## Table of crystals that contain tungsten with Drude plasma energy and minimum optical phonon frequency

The following table holds calculated Drude plasma energy and minimum optical phonon frequency for 12 crystals that contain tungsten. The unnamed code was used with r2SCAN for all of them.

| crystal | structure | Drude plasma energy (eV) | min. optical phonon at Γ (cm⁻¹) |
|---|---|---|---|
| TiWC2 | P-6m2 | 3.57 | 255.8 |
| V3W | Fm-3m | 7.86 | 203.6 |
| NbW2 | CdI2 type | 7.55 | 157.8 |
| ZrW2 | cubic Laves | 4.57 | 141.4 |
| WMoC | I-4m2 | 4.53 | 128.0 |
| ZrWN | P3m1 | 5.07 | 123.2 |
| PdW2B2 | Immm | 3.59 | 119.7 |
| WMoC | Pmn2_1 | 6.04 | 119.2 |
| AlIr2W | P4/mmm | 5.87 | 113.7 |
| PtIrW2 | Pmm2 | 5.50 | 103.3 |
| WMoN2 | P3m1 | 5.20 | 99.1 |
| TaWSi | P3m1 | 5.43 | 96.2 |

- There is no clear link between the minimum optical phonon frequency and the Drude plasma energy in this set.
- TiWC2 has the highest minimum optical phonon frequency, with 255.8 cm⁻¹. TaWSi has the lowest, with 96.2 cm⁻¹.
- A similar minimum optical phonon frequency does not mean a similar Drude plasma energy. PdW2B2 and WMoC (Pmn2_1) show this. Their minimum optical phonon frequencies are 119.7 cm⁻¹ and 119.2 cm⁻¹, their Drude plasma energies 3.59 eV and 6.04 eV.